# Results for sheets that contain tellurium: maximum atomic spin moment and mean nearest-neighbour distance

This memo collects calculated maximum atomic spin moment and mean nearest-neighbour distance for 6 sheets that contain tellurium. The calculations were run with PBE+D3(BJ) in GPAW 26.7.0.

| crystal | form | max. spin moment of an atom (μB) | mean nearest-neighbour distance (Å) |
|---|---|---|---|
| FeTe | 2 layers | 2.018 | 2.555 |
| CrSiTe3 | single layer | 2.829 | 2.522 |
| VTeSe | turned 180°, Se over V | 0.908 | 2.552 |
| Cr2SiGeTe6 | 2 layers | 2.824 | 2.554 |
| VTe2 | 5 layers | 0.694 | 2.673 |
| CeTe3 | 2 layers | 0.664 | 3.145 |

At the upper end of the mean nearest-neighbour distance values is CeTe3, with 3.145 Å. At the lower end is CrSiTe3, with 2.522 Å. In most cases, a larger maximum atomic spin moment goes together with a smaller mean nearest-neighbour distance. One exception: FeTe has a larger maximum atomic spin moment than VTeSe (2.018 μB against 0.908 μB), while the mean nearest-neighbour distance of FeTe is larger (2.555 Å against 2.552 Å).